# Computed density of states near the Fermi level, Fermi velocity and lattice parameter a in crystals of the CdI2 type that contain nickel

The table below lists the density of states near the Fermi level, Fermi velocity and lattice parameter a of 6 crystals of the CdI2 type that contain nickel, which I calculated with r2SCAN in GPAW 26.7.0.

```
crystal	DOS within 0.2 eV of the Fermi level (states/eV per atom)	mean Fermi velocity (×10⁵ m/s)	a (Å)
CoNi2	1.0	3.669	2.459
Co2Ni	0.9	3.562	2.469
Fe2Ni	0.9	3.249	2.545
NiRu2	1.4	3.802	2.644
NiIr2	1.2	4.265	2.682
Al2Ni	0.4	6.588	2.772
```

The lattice parameter a ranged from 2.459 Å for CoNi2 up to 2.772 Å for Al2Ni. There was a general tendency for a larger lattice parameter a to go with a higher Fermi velocity. One exception was Fe2Ni: its lattice parameter a was larger than that of CoNi2 (2.545 Å against 2.459 Å), yet its Fermi velocity was lower (3.249 ×10⁵ m/s against 3.669 ×10⁵ m/s).